Below are formation energy, mean nearest-neighbour distance and density of 6 crystals of space group P-3m1, calculated with PET-OMAD-S using UPET 0.3.1. The mean atomic mass column is taken from the formula, not calculated.

| crystal | formation energy (eV/atom) | mean atomic mass (u) | mean nearest-neighbour distance (Å) | density (g/cm³) |
|---|---|---|---|---|
| Y2H2C | -0.60 | 38.37 | 2.32 | 4.706 |
| Cs3SrPb2Cl9 | -1.80 | 81.32 | 3.00 | 3.785 |
| Y3Zn2Ag | -0.35 | 84.22 | 3.04 | 6.284 |
| Cu5AgSn6 | -0.05 | 94.82 | 2.60 | 8.327 |
| Cu5AuSn6 | -0.09 | 102.25 | 2.60 | 8.973 |
| Nb4W5 | -0.04 | 143.42 | 2.73 | 14.474 |

In this set, the mean nearest-neighbour distance shows no clear trend with the formation energy. Y3Zn2Ag has the largest mean nearest-neighbour distance (3.04 Å), Y2H2C the smallest (2.32 Å).